The maximum atomic spin moment and formation energy listed here for 8 crystals that contain silicon are calculated values (PBE, the unnamed code).

| crystal | max. spin moment of an atom (μB) | formation energy (eV/atom) |
|---|---|---|
| Co4Cu7Si (P-43m) | 1.1 | 0.513 |
| FeSiGe (Ima2) | 1.1 | -0.141 |
| Co3PtSiGe (Pm) | 0.9 | -0.283 |
| FeSi (C2/m) | 1.5 | -0.343 |
| Ti2CoSi (F-43m) | 1.3 | -0.360 |
| Nb5Mn5Si6 (P31m) | 2.7 | -0.421 |
| La2Fe3Ru3Si4 (P2/m) | 1.5 | -0.541 |
| La2NiSiO6 (P-1) | 1.6 | -2.673 |

The largest maximum atomic spin moment belongs to Nb5Mn5Si6, at 2.7 μB, and the smallest maximum atomic spin moment to Co3PtSiGe, at 0.9 μB. Sorting by maximum atomic spin moment roughly reverses the order by formation energy, with lower formation energies mostly among crystals of larger maximum atomic spin moment. The tendency fails for Co4Cu7Si compared with Co3PtSiGe. Its maximum atomic spin moment is larger (1.1 μB against 0.9 μB), but its formation energy is higher (0.513 eV/atom against -0.283 eV/atom). If the table is split, the 3 crystals that contain cobalt come to a mean maximum atomic spin moment of 1.1 μB, the rest to 1.7 μB.